## Table: bulk modulus and maximum zone-centre phonon frequency without LO shift of crystals of two elements

Calculations with EAM in LAMMPS gave the bulk modulus and maximum zone-centre phonon frequency without LO shift listed here. The table holds 12 crystals of two elements.

| crystal | structure | bulk modulus (GPa) | max. phonon at Γ, no LO shift (cm⁻¹) |
|---|---|---|---|
| CuAg3 | I4/mmm | 117.7 | 187.13 |
| Ag3Pt | Pmmm | 134.9 | 190.48 |
| Ag3Pt | P6_3/mmc | 136.4 | 198.82 |
| Ni3Au | Cu3Au type | 145.8 | 249.43 |
| Ni7Au | Fm-3m | 168.5 | 289.64 |
| Fe3Pd5 | Pm | 176.1 | 244.89 |
| Fe3Co2 | Fmmm | 183.7 | 307.01 |
| ZrPd5 | F-43m | 184.7 | 307.49 |
| AgPt | R-3m | 190.4 | 186.07 |
| Ta7W | Im-3m | 204.1 | 175.52 |
| Ta6W | Fmmm | 206.0 | 185.39 |
| TaW7 | Pm-3 | 277.9 | 281.82 |

Bulk modulus does not tell us much about maximum zone-centre phonon frequency without LO shift here. There is no clear pattern. The highest bulk modulus in the table belongs to TaW7. The lowest belongs to CuAg3. 3 crystals here contain tantalum. Their mean bulk modulus is 229.3 GPa. For the others, it is 159.8 GPa.